Computed maximum gap near the Fermi level and change in volume per atom for point defects in crystals that contain silicon

Table 1 lists the maximum gap near the Fermi level and change in volume per atom of 12 point defects in crystals that contain silicon. I calculated all values with HSE06 in the unnamed plane-wave code.

| crystal | crystal structure | defect | max. gap near the Fermi level (eV) | change in volume (%) |
|---|---|---|---|---|
| In2Si2O7 | C2/m | Hg-doped, cell of 33 atoms | 3.0 | 1.111 |
| BaSi2 | Pnma | Mg-doped, cell of 24 atoms | 0.8 | 0.614 |
| Cu2HgSiTe4 | I-42m | Zn-doped, cell of 40 atoms | 1.0 | -0.919 |
| Si6Ge3Sn | Imm2 | Ga-doped, cell of 30 atoms | 0.4 | 0.584 |
| SiO2 | P3_221 | V-doped, cell of 27 atoms | 3.0 | 3.809 |
| Ba2SiTe4 | P2_1/m | Sr-doped, cell of 28 atoms | 1.8 | -0.817 |
| BeSiN2 | Pna2_1 | As-doped, cell of 64 atoms | 4.9 | 3.172 |
| Sr3SiO | Imma | Ge-doped, cell of 40 atoms | 0.6 | 0.106 |
| CaSiO3 | cubic perovskite | S-doped, cell of 40 atoms | 4.3 | 4.628 |
| Ni2SiO4 | spinel | As-doped, cell of 56 atoms | 2.0 | 1.569 |
| MgSiO3 | C2/c | Bi-doped, cell of 40 atoms | 3.1 | 5.956 |
| CdSiP2 | I-42d | Pd-doped, cell of 40 atoms | 1.0 | -1.545 |

Of the crystals in the table, As-doped BeSiN2 has the largest maximum gap near the Fermi level, 4.9 eV, and Ga-doped Si6Ge3Sn has the smallest, 0.4 eV. Crystals with a larger change in volume per atom tend to have a larger maximum gap near the Fermi level as well, although the trend is not strict. An exception is Ga-doped Si6Ge3Sn: its change in volume per atom of 0.584 % is larger than that of Pd-doped CdSiP2 (-1.545 %), but its maximum gap near the Fermi level is smaller, 0.4 eV compared with 1.0 eV.